**Computed Fermi velocity and density of states near the Fermi level for crystals of two elements**

For 7 crystals of two elements, we calculated the Fermi velocity and density of states near the Fermi level with PBE in CP2K, and the results are collected in the table below. All calculations were performed on structures relaxed beforehand with PBEsol. The column of mean atomic masses follows from the composition alone and required no calculation.

```
crystal  structure  mean Fermi velocity (×10⁵ m/s)  mean atomic mass (u)  DOS within 0.2 eV of the Fermi level (states/eV per atom)
AlRe2       I4/mmm                             4.9                133.13                                                      0.450
WP        wurtzite                             4.5                107.41                                                      0.657
YSe      rock salt                             8.9                 83.94                                                      0.475
Ti2Pd       I4/mmm                             4.2                 67.38                                                      0.615
MnCo       WC type                             3.2                 56.94                                                      1.289
Ti2N          R-3m                             3.1                 36.58                                                      0.794
LiTi2       I4/mmm                             3.0                 34.22                                                      0.777
```

- Across the table, Fermi velocity and density of states near the Fermi level broadly move in opposite directions.
- One departure from this trend involves MnCo and LiTi2: although the Fermi velocity of MnCo is higher (3.2 ×10⁵ m/s versus 3.0 ×10⁵ m/s), its density of states near the Fermi level, 1.289 states/eV per atom, is higher than that of LiTi2, 0.777 states/eV per atom.
- At 1.289 states/eV per atom, the density of states near the Fermi level of MnCo is the highest in the table. That of AlRe2, 0.450 states/eV per atom, is the lowest.